Notes on crystals of space group I4/mmm that contain phosphorus: mean nearest-neighbour distance and density of states near the Fermi level

The table below covers 9 crystals of space group I4/mmm that contain phosphorus. Its columns give the mean nearest-neighbour distance and density of states near the Fermi level. None of these values was measured. They come from PBE calculations in GPAW. The column for mean atomic mass needs no calculation. The formula gives it directly.

| crystal | mean nearest-neighbour distance (Å) | mean atomic mass (u) | DOS within 0.2 eV of the Fermi level (states/eV per atom) |
|---|---|---|---|
| BaPd2P2 | 2.63 | 82.4 | 0.42 |
| TaNb2P3 | 2.50 | 76.6 | 0.77 |
| SrRh2P2 | 2.55 | 71.1 | 0.68 |
| LaNi2P2 | 2.47 | 63.6 | 0.40 |
| BaNi2P2 | 2.48 | 63.3 | 0.73 |
| CaPd2P2 | 2.50 | 63.0 | 0.38 |
| CaRh2P2 | 2.49 | 61.6 | 0.61 |
| CaCo2P2 | 2.39 | 44.0 | 0.53 |
| LiCu2P2 | 2.40 | 39.2 | 0.20 |

Crystals with a higher mean atomic mass tend to have a larger mean nearest-neighbour distance as well. Compare LaNi2P2 with CaPd2P2. The mean atomic mass is 63.6 u for LaNi2P2 and 63.0 u for CaPd2P2. By the tendency, you would expect the opposite of what we find: the mean nearest-neighbour distance of LaNi2P2 is smaller, 2.47 Å against 2.50 Å. Of all crystals here, BaPd2P2 has the largest mean nearest-neighbour distance: 2.63 Å. CaCo2P2 has the smallest mean nearest-neighbour distance: 2.39 Å.